Table of minimum direct gaps for crystals that contain selenium

Using VASP 6.6.1 at the G0W0@PBE level, the minimum direct gaps were obtained for 9 crystals that contain selenium. They are listed below. Structural relaxation had been carried out beforehand with PBEsol. The mean atomic mass is not a calculated result. It follows from the formula.

\begin{tabular}{lrrr}
\hline
crystal & structure & minimum direct gap (eV) & mean atomic mass (u) \\
\hline
Na3SbSe4 & I-43m & 2.0 & 63.3 \\
Li2Se & antifluorite & 5.1 & 31.0 \\
Al2Cu2SeS3 & C2 & 2.3 & 44.5 \\
BeSeO4 & I-4 & 7.7 & 25.3 \\
NaGaSe2 & I4/mcm & 2.9 & 62.7 \\
GePbSeS & Pmc2\_1 & 1.1 & 97.7 \\
Na3PSe4 & I-43m & 2.4 & 52.0 \\
Mg3TeSeS & P3m1 & 2.8 & 51.9 \\
Na3AsSe4 & I-43m & 1.7 & 57.5 \\
\hline
\end{tabular}

Where the minimum direct gap is larger, the mean atomic mass is mostly lower. Compare NaGaSe2 with Al2Cu2SeS3: the minimum direct gap is 2.9 eV and 2.3 eV respectively, so NaGaSe2 has the larger minimum direct gap, yet its mean atomic mass is higher (62.7 u against 44.5 u). The series Na3PSe4 2.4 eV, Na3AsSe4 1.7 eV, Na3SbSe4 2.0 eV varies one element down a group, yet the minimum direct gap shows no steady trend. BeSeO4 has the largest minimum direct gap in the table (7.7 eV) and GePbSeS the smallest (1.1 eV).